## Computed volume per atom and band gap of crystals that contain oxygen

The following table gives calculated volume per atom and band gap for 10 crystals that contain oxygen. The calculations used r2SCAN+rVV10 as implemented in the unnamed code.

| crystal | structure | volume per atom (Å³) | band gap (eV) |
|---|---|---|---|
| Y3O | P6_322 | 23.12 | 0.0 |
| ZnSn3O4 | Amm2 | 17.06 | 0.9 |
| CuSn3O4 | Amm2 | 16.95 | 0.0 |
| Mg3Sn5O8 | P4mm | 16.56 | 1.3 |
| RbKNb2O6 | I4mm | 13.15 | 2.0 |
| KNbO3 | P4mm | 12.83 | 2.0 |
| SnO2 | rutile | 12.00 | 1.8 |
| La2ScAlO6 | C2/m | 11.96 | 4.4 |
| YPO4 | I4_1/amd | 11.86 | 6.6 |
| AsH5C4SO4 | P-1 | 11.83 | 3.0 |

On the whole, the band gap falls as the volume per atom rises, though the trend admits exceptions. One departure from the trend concerns RbKNb2O6 and SnO2. The volume per atom is 13.15 Å³ for RbKNb2O6 and 12.00 Å³ for SnO2, while the band gap is 2.0 eV and 1.8 eV respectively, so the band gap of RbKNb2O6 is larger. Among the crystals listed, Y3O has the largest volume per atom, at 23.12 Å³, and AsH5C4SO4 the smallest volume per atom, at 11.83 Å³.